### Table of band gaps for crystals with the cubic perovskite structure

I used FLEUR MaX-R8.1 with PW91 to calculate the band gaps of 12 crystals with the cubic perovskite structure, and the table lists the results. Before these calculations, I relaxed the crystal structures with PBEsol. The mean atomic mass in the table is not a result of the calculations but follows from the chemical formula.

| crystal | band gap (eV) | mean atomic mass (u) |
|---|---|---|
| BiFeO3 | 0.000 | 62.56 |
| SrTiO3 | 1.887 | 36.70 |
| NaMnH3 | 0.379 | 16.19 |
| CsMnH3 | 1.382 | 38.17 |
| CsPbBr3 | 1.554 | 115.96 |
| AgNbO3 | 1.463 | 49.75 |
| RbMnH3 | 1.281 | 28.69 |
| KMnH3 | 1.083 | 19.41 |
| CsPbI3 | 1.284 | 144.16 |
| KNbO3 | 1.586 | 36.00 |
| BaFeO3 | 0.000 | 48.23 |
| SrRuO3 | 0.000 | 47.34 |

The series NaMnH3 0.379 eV, KMnH3 1.083 eV, RbMnH3 1.281 eV, CsMnH3 1.382 eV differs in one element only, taken from successive rows of one group. Along it, the band gap rises each time. In this table, the mean atomic mass and the band gap show no clear relation to each other.